# Density and mean nearest-neighbour distance of crystals of space group C2/m

This table covers 7 crystals of space group C2/m. Its columns give the density and mean nearest-neighbour distance. The numbers come from WC calculations run in SIESTA. The average atomic mass is given for reference. It follows from the formula of each crystal.

```
crystal	density (g/cm³)	mean nearest-neighbour distance (Å)	mean atomic mass (u)
Pd3Sb4	8.9	2.74	115.2
Se	5.8	2.73	79.0
Sr2MgB2Se6	4.3	2.24	63.2
CsK4	1.4	4.33	57.9
Sr2MgB2S6	3.0	2.11	37.6
Sr2MgB2O6	4.2	1.67	28.8
LiO	2.1	1.75	11.5
```

The mean nearest-neighbour distance is largest for CsK4. Its value is 4.33 Å. The mean nearest-neighbour distance is smallest for Sr2MgB2O6. Its value is 1.67 Å. The mean nearest-neighbour distance and the mean atomic mass tend to move together. Where the mean nearest-neighbour distance is larger, the mean atomic mass is usually higher too. A few crystals may not follow this. Here is one exception. The mean nearest-neighbour distance of CsK4 is 4.33 Å, and that of Se is 2.73 Å. So CsK4 has the larger mean nearest-neighbour distance. But the mean atomic mass of CsK4 is lower: 57.9 u, compared with 79.0 u for Se. In Sr2MgB2O6 1.67 Å, Sr2MgB2S6 2.11 Å, Sr2MgB2Se6 2.24 Å, the other elements stay the same. Only one element moves down a group. The mean nearest-neighbour distance goes up at every step of this series.